### Mean nearest-neighbour distance and band gap across films with (010) faces that contain oxygen

Using VASP and PBE, the mean nearest-neighbour distance and band gap were calculated for 10 films with (010) faces that contain oxygen, as listed in the table below.

| crystal | crystal structure | film | mean nearest-neighbour distance (Å) | band gap (eV) |
|---|---|---|---|---|
| Sc2TiSiO7(010) | Cm | 8.8 Å | 1.7841 | 3.8 |
| PbCO3(010) | Pnma | 5.2 Å | 1.5131 | 3.8 |
| La2MgTiO6(010) | P2_1/c | 8.5 Å | 2.0362 | 3.0 |
| Si2SeC2O7(010) | – | 8 Å, Se at the surface | 1.4718 | 2.3 |
| ZrO2(010) | P2_1/c | 7.9 Å | 2.0296 | 2.0 |
| MgZn3O4(010) | Cm | 8.2 Å | 1.9435 | 1.7 |
| Zr2WO6(010) | – | 8 Å, W at the surface | 1.9743 | 1.5 |
| GeO2(010) | Pbcn | 13.5 Å | 1.8636 | 1.3 |
| AlIn2Cu3O6(010) | C2/m | 4.8 Å | 1.8916 | 0.3 |
| VO2(010) | Pnma | 5.8 Å | 1.7810 | 0.0 |

No clear link between the band gap and the mean nearest-neighbour distance shows up in these results. La2MgTiO6(010) has the largest mean nearest-neighbour distance in the table, at 2.0362 Å, and Si2SeC2O7(010) the smallest, at 1.4718 Å.